# Crystals of space group P4/mmm: calculated density and mean nearest-neighbour distance

This screening covered 10 crystals of space group P4/mmm. Their density and mean nearest-neighbour distance were computed with PET-OMAD-S in UPET 0.3.1 and are collected in the table. The mean atomic mass depends only on the formula, so it is not a result of the calculations.

| crystal | mean atomic mass (u) | density (g/cm³) | mean nearest-neighbour distance (Å) |
|---|---|---|---|
| W3MoO12 | 52.47 | 6.34 | 1.90 |
| NbAlPb2O6 | 63.03 | 8.62 | 2.08 |
| TaVN2 | 64.98 | 11.29 | 2.12 |
| Hf2SnPbO6 | 77.89 | 9.37 | 2.22 |
| AlNi | 42.84 | 6.06 | 2.48 |
| KCu4Se3 | 66.27 | 5.84 | 2.54 |
| K2PdCl4 | 46.63 | 2.71 | 2.56 |
| Na2HCl | 20.61 | 1.76 | 2.69 |
| K2HBr | 39.78 | 2.12 | 3.14 |
| LiLa | 72.92 | 4.36 | 3.31 |

- The largest mean nearest-neighbour distance in the table, 3.31 Å, is found for LiLa. At the other end, W3MoO12 has the smallest mean nearest-neighbour distance, 1.90 Å.
- Crystals with a larger mean nearest-neighbour distance tend to have a lower density, though not without exceptions.
- The rule does not hold for every pair. Although TaVN2 has the larger mean nearest-neighbour distance (2.12 Å, compared with 1.90 Å for W3MoO12), its density of 11.29 g/cm³ is higher than the 6.34 g/cm³ of W3MoO12.
- The tendency fails for LiLa and Na2HCl as well. Although LiLa is the one with the larger mean nearest-neighbour distance, at 3.31 Å versus 2.69 Å, its density of 4.36 g/cm³ is higher than the 1.76 g/cm³ of Na2HCl.